# Crystals that contain magnesium: minimum direct gap, Young's modulus and elastic constant C33

Calculated values of minimum direct gap, Young's modulus and elastic constant C33 are reported here for 11 crystals that contain magnesium. All calculations used HSE06 as implemented in the unnamed plane-wave code.

```
crystal	structure	minimum direct gap (eV)	Young's modulus (GPa)	C33 (GPa)
MgWN2	P6_3/mmc	2.444	526.10	579.5
Ca3MgC4N8	R-3m	5.246	69.42	237.5
Mg2Cd3Se5	I-4m2	2.203	45.32	61.1
MgCdS2	P-4m2	3.142	53.42	71.9
MgCdSe2	P-4m2	2.435	45.46	60.9
MgZrN2	P3m1	4.184	197.76	361.4
Mg2Cd3Te5	I-4m2	2.126	37.97	49.4
MgHfF6	R-3	9.707	98.35	104.3
MgCdTe2	P-4m2	2.301	37.55	48.9
MgTe	R3m	3.301	35.52	60.9
MgHgTe2	I-42d	1.576	38.15	51.1
```

MgWN2 has the highest elastic constant C33, at 579.5 GPa. MgCdTe2 has the lowest, at 48.9 GPa. Crystals with a higher elastic constant C33 tend to have a higher Young's modulus as well. The tendency does not hold for MgTe compared with Mg2Cd3Te5. With elastic constant C33 values of 60.9 GPa and 49.4 GPa, their Young's moduli are 35.52 GPa and 37.97 GPa, so the Young's modulus of MgTe is lower. The 3 crystals that contain nitrogen have a mean elastic constant C33 of 392.8 GPa. For the others the mean is 63.6 GPa.